Calculations with r2SCAN, carried out in the unnamed code, provide the density of states near the Fermi level and Poisson's ratio of the 10 crystals that contain iron listed in the table below.

```
crystal                DOS within 0.2 eV of the Fermi level (states/eV per atom)  Poisson's ratio
Fe3As (Cu3Au type)                                                         0.391            0.313
InFeCo2 (Heusler)                                                          0.673            0.302
V2CrFe (Heusler)                                                           0.334            0.292
V2FeMo (Heusler)                                                           0.381            0.289
Ba2Fe2Se2OF2 (I4/mmm)                                                      0.235            0.284
FeCu3Se2S2 (Cmm2)                                                          0.386            0.277
MnFeNi6 (Fm-3m)                                                            0.449            0.275
GaFeCo2 (Heusler)                                                          0.402            0.274
AlFeCo2 (Heusler)                                                          0.283            0.254
Sc2Al4FeGe2 (I4/mmm)                                                       0.410            0.249
```

Within this table, the Poisson's ratio and the density of states near the Fermi level show no clear relation to each other. The Poisson's ratio increases monotonically along AlFeCo2 0.254, GaFeCo2 0.274, InFeCo2 0.302, a series in which one element descends a group of the periodic table.